Take 11 crystals of space group Aem2. Their volume per atom, formation energy and lattice parameter c were worked out with PBEsol in the unnamed plane-wave code, and that is what the table shows.

| crystal | volume per atom (Å³) | formation energy (eV/atom) | c (Å) |
|---|---|---|---|
| CsErSe3S | 27.25 | -1.1699 | 8.5739 |
| Hf3TaSiC | 15.66 | -0.4543 | 8.6831 |
| Al2GaInN4 | 11.80 | -0.8320 | 9.1003 |
| CdCu2SiS4 | 18.95 | -0.4367 | 10.6959 |
| TiZnCu2Se2S2 | 19.91 | -0.5982 | 10.8382 |
| AlGaAg2S4 | 21.00 | -0.5901 | 10.8555 |
| AlGa3SbAsP2 | 22.70 | -0.3181 | 11.2941 |
| ZnAu2SnSe4 | 25.64 | -0.1643 | 11.7145 |
| GaFe2AgTe4 | 27.55 | 0.1077 | 12.0949 |
| ZrCdCu2Te4 | 29.25 | -0.2192 | 12.3826 |
| In2HgTe4 | 34.44 | -0.2488 | 12.3896 |

The formation energy and the lattice parameter c go the same way on the whole, in that the higher the one, the larger the other, as a rule rather than without fail. Compare Hf3TaSiC with TiZnCu2Se2S2. The formation energy is higher for Hf3TaSiC (-0.4543 eV/atom against -0.5982 eV/atom), but the lattice parameter c of Hf3TaSiC is smaller (8.6831 Å against 10.8382 Å).